# Films with (111) faces, calculated mean nearest-neighbour distance and surface energy

Each row gives the mean nearest-neighbour distance and surface energy of one of 11 films with (111) faces, as calculated with MEAM in LAMMPS 22 Jul 2025.

| crystal | crystal structure | film | mean nearest-neighbour distance (Å) | surface energy (J/m²) |
|---|---|---|---|---|
| Fe(111) | bcc | 9.8 Å | 2.418 | 2.6 |
| Ni(111) | fcc | 18.0 Å | 2.490 | 1.6 |
| Cu3Pd(111) | Cu3Au type | 8.4 Å | 2.512 | 1.3 |
| V(111) | bcc | 12.0 Å | 2.513 | 2.7 |
| W(111) | bcc | 14.6 Å | 2.661 | 4.0 |
| FePd3(111) | Cu3Au type | 11.2 Å | 2.700 | 1.8 |
| FePt3(111) | Cu3Au type | 6.7 Å | 2.707 | 2.1 |
| Pd(111) | fcc | 9.0 Å | 2.736 | 1.4 |
| Al(111) | fcc | 16.3 Å | 2.860 | 0.6 |
| Ti(111) | fcc | 9.5 Å | 2.922 | 2.0 |
| Zr(111) | fcc | 7.7 Å | 3.205 | 2.1 |

No clear link between mean nearest-neighbour distance and surface energy appears here. Cu3Pd(111) and V(111) have nearly the same mean nearest-neighbour distance (2.512 Å and 2.513 Å) but clearly different surface energy (1.3 J/m² and 2.7 J/m²).